Films with (110) faces: minimum direct gap, ionisation energy and electron affinity

The table lists the minimum direct gap, ionisation energy and electron affinity of 12 films with (110) faces, calculated with HSE06 in the unnamed plane-wave code. Before these calculations, the structures had been relaxed with r2SCAN.

```
crystal,crystal structure,film,minimum direct gap (eV),ionisation energy (eV),electron affinity (eV)
LuVO4(110),I4_1/amd,10.0 Å,4.24,8.68,4.4
BeSnSb2(110),I-42d,19.2 Å,0.75,4.83,4.4
Ti2GaPt2Sb(110),I-42d,10.7 Å,0.30,4.30,4.1
TiNiGe(110),half-Heusler,7.9 Å,0.50,4.28,3.9
HfO2(110),P4_2/mnm,10.4 Å,4.56,7.97,3.6
LaNiBi(110),half-Heusler,7.0 Å,0.27,3.58,3.3
Mg2Ge(110),antifluorite,9.0 Å,0.77,4.02,3.3
ZrTiO4(110),C2/m,11.0 Å,4.94,8.07,3.2
BaSrSi4(110),C222_1,20.0 Å,0.40,3.43,3.1
BiAsSe(110),Pnma,5.2 Å,1.60,4.60,3.1
AlN(110),zinc blende,13.9 Å,4.10,6.33,2.4
Li2VO2F(110),C2/m,7.9 Å,1.84,3.81,2.0
```

ZrTiO4(110) had the largest minimum direct gap in the table (4.94 eV), and LaNiBi(110) had the smallest minimum direct gap (0.27 eV). Crystals with a higher ionisation energy mostly had a larger minimum direct gap as well. One exception was BeSnSb2(110): its ionisation energy was higher than that of Li2VO2F(110) (4.83 eV against 3.81 eV), yet its minimum direct gap was smaller (0.75 eV against 1.84 eV). Ti2GaPt2Sb(110) also departed from the tendency when compared with Mg2Ge(110). Its ionisation energy was higher (4.30 eV against 4.02 eV), but its minimum direct gap was smaller (0.30 eV against 0.77 eV). Averaged over the 4 crystals that contain oxygen, the minimum direct gap was 3.90 eV. For the remaining crystals the mean was 1.09 eV.